# Point defects in crystals that contain oxygen, calculated pair interaction energy and maximum gap near the Fermi level

Values of pair interaction energy and maximum gap near the Fermi level for 8 point defects in crystals that contain oxygen follow. They were calculated with HSE06 in the unnamed plane-wave code.

```
crystal   crystal structure                                       defect  pair interaction energy, negative for attraction (eV)  max. gap near the Fermi level (eV)
Mg2GeO4              spinel     far pair of Cd dopants, cell of 56 atoms                                                  0.052                               4.075
Ca2Ta2O7              Fd-3m      far pair of S dopants, cell of 44 atoms                                                  0.445                               2.348
GaAgO2                 R-3m   close pair of Al dopants, cell of 52 atoms                                                 -0.015                               2.161
Y3TaO7                 Cmcm     far pair of La dopants, cell of 44 atoms                                                 -0.030                               5.278
Si2N2O               Cmc2_1  middle pair of Nb dopants, cell of 40 atoms                                                 -0.359                               2.508
LiC2O2                 C2/m      far pair of P dopants, cell of 50 atoms                                                 -2.606                               2.792
BeO                wurtzite    close pair of P dopants, cell of 32 atoms                                                 -4.804                               3.942
LuVO4                I4_1/a  middle pair of Se dopants, cell of 24 atoms                                                 -1.617                               2.467
```

At 0.445 eV, the pair interaction energy of Ca2Ta2O7 (far pair of S dopants) is the highest pair interaction energy in the table. At -4.804 eV, that of BeO (close pair of P dopants) is the lowest pair interaction energy. Here the pair interaction energy says little about the maximum gap near the Fermi level.